Electron affinity and band gap of single layers

This table holds calculated electron affinity and band gap for 9 single layers. The method was r2SCAN+rVV10, and the program was VASP 6.6.1. The crystal structures were relaxed beforehand with PBEsol.

| crystal | electron affinity (eV) | band gap (eV) |
|---|---|---|
| BiSbN2F2 | 4.4 | 2.192 |
| BiSb3Se6 | 4.8 | 0.799 |
| Bi2Se3 | 5.0 | 1.205 |
| GeTe | 3.5 | 0.596 |
| WMoTe4 | 3.7 | 1.287 |
| Sb2Se3 | 4.8 | 0.768 |
| CdGeCl6 | 4.9 | 3.167 |
| PbSe | 3.0 | 1.552 |
| BiAsN2F2 | 3.4 | 2.812 |

In these data, electron affinity does not follow band gap in any clear way. The band gap is largest for CdGeCl6 and smallest for GeTe. For the 4 crystals that contain selenium, the band gap averages 1.081 eV. The remaining crystals average 2.011 eV.